Below are the density and formation energy of 7 crystals of space group R3m. All values were calculated with SevenNet-0, using SevenNet 0.13.0.

| crystal | density (g/cm³) | formation energy (eV/atom) |
|---|---|---|
| Mg4TeSeS2 | 2.86 | −1.2111 |
| Si2GeN4 | 4.85 | −0.6293 |
| ZnSnTeSe | 5.70 | −0.4526 |
| Ga2SbP | 4.87 | −0.2188 |
| GaBP2 | 3.78 | −0.1816 |
| GaBAs2 | 5.25 | 0.0000 |
| SiGe2C | 4.74 | 0.4629 |

Highest value of formation energy: SiGe2C, 0.4629 eV/atom. Lowest value: Mg4TeSeS2, −1.2111 eV/atom. For these crystals, the formation energy gives no clear indication of the density.